# A look at band gaps in crystals of space group P3m1

What follows are the calculated band gaps of 13 crystals of space group P3m1. The method was LDA, and the program was GPAW with local orbitals. These calculations start from structures relaxed with r2SCAN. The mean atomic mass is not a computed result. It follows directly from each formula.

```
crystal     band gap (eV)  mean atomic mass (u)
Si7Sn               0.000                  39.4
InAg3Au3Sn          0.000                 143.5
GaBAsP              0.000                  46.6
Cd4Hg2Se5S          0.000                 106.5
InAgSn              0.000                 113.8
Si4GeSn             0.187                  50.6
Si7Ge               0.406                  33.7
AlGa2As3            0.616                  65.2
AlGa2P3             1.529                  43.2
Mg2SeS              2.520                  39.9
TiSi2GeO8           4.237                  25.4
ZrSi2GeO8           4.253                  29.0
HfSi2GeO8           4.285                  36.3
```

- In most cases, the crystals with the higher mean atomic mass show the smaller band gap.
- Compare AlGa2As3 with Si7Sn. The mean atomic mass is 65.2 u for AlGa2As3 and 39.4 u for Si7Sn. The band gap is 0.616 eV for AlGa2As3 and 0.000 eV for Si7Sn. So AlGa2As3 has the higher mean atomic mass but the larger band gap.
- Mg2SeS and Si7Ge likewise do not fit. The mean atomic mass of Mg2SeS (39.9 u) is higher than that of Si7Ge (33.7 u). The band gap of Mg2SeS (2.520 eV) is nevertheless larger than that of Si7Ge (0.406 eV).
- The 3 crystals that contain oxygen have a mean band gap of 4.258 eV. The others average 0.526 eV.
- Take Si7Sn and Mg2SeS. Their mean atomic mass is almost equal, at 39.4 u and 39.9 u. Yet the band gap is 0.000 eV for one and 2.520 eV for the other.
- The series TiSi2GeO8 4.237 eV, ZrSi2GeO8 4.253 eV, HfSi2GeO8 4.285 eV swaps one element for the next one down its group. Each swap raises the band gap.

LDA tends to underestimate band gaps compared with measurements. Not all of these crystals are known to be makeable. Calculations of this kind cannot settle that, and some exist only on paper.